This table covers 14 crystals of three elements. For each one it gives the volume per atom, maximum zone-centre phonon frequency without LO shift and band gap. We calculated these with r2SCAN+rVV10, using the unnamed code.

```
crystal            volume per atom (Å³)  max. phonon at Γ, no LO shift (cm⁻¹)  band gap (eV)
Pb2Bi2Te5 (P-3m1)                 35.22                                   139            0.0
K5AgTe3 (P-62m)                   42.36                                   149            1.5
Y2CoSn8 (P4/mmm)                  23.76                                   169            0.0
NaAgSe (P4/nmm)                   21.23                                   179            0.5
Pb2SeS (P4/nmm)                   27.62                                   185            0.5
In2Ge2Te5 (P-3m1)                 29.28                                   192            0.0
Sn3TeSe5 (R3)                     27.46                                   241            0.6
W3Te5Se (Cm)                      25.14                                   261            1.0
BaSnO2 (P4mm)                     18.01                                   357            1.1
CrMoS4 (P-6m2)                    17.17                                   503            0.2
ZnCdO2 (P3m1)                     13.75                                   558            0.4
MgSn3O4 (Cm)                      15.85                                   597            1.4
MgSiO3 (R-3)                       8.71                                   802            7.1
Ge3PbO8 (Cmmm)                    10.32                                   818            1.1
```

The highest maximum zone-centre phonon frequency without LO shift belongs to Ge3PbO8, with 818 cm⁻¹. The lowest maximum zone-centre phonon frequency without LO shift belongs to Pb2Bi2Te5, with 139 cm⁻¹. There is a trend in the table. Crystals with a higher maximum zone-centre phonon frequency without LO shift tend to have a smaller volume per atom. In2Ge2Te5 and Y2CoSn8 go against this trend. The maximum zone-centre phonon frequency without LO shift of In2Ge2Te5 is higher (192 cm⁻¹ against 169 cm⁻¹). But its volume per atom is larger (29.28 Å³ against 23.76 Å³). We split the table into two groups. The 5 crystals that contain oxygen have a mean maximum zone-centre phonon frequency without LO shift of 626 cm⁻¹. The others average 224 cm⁻¹.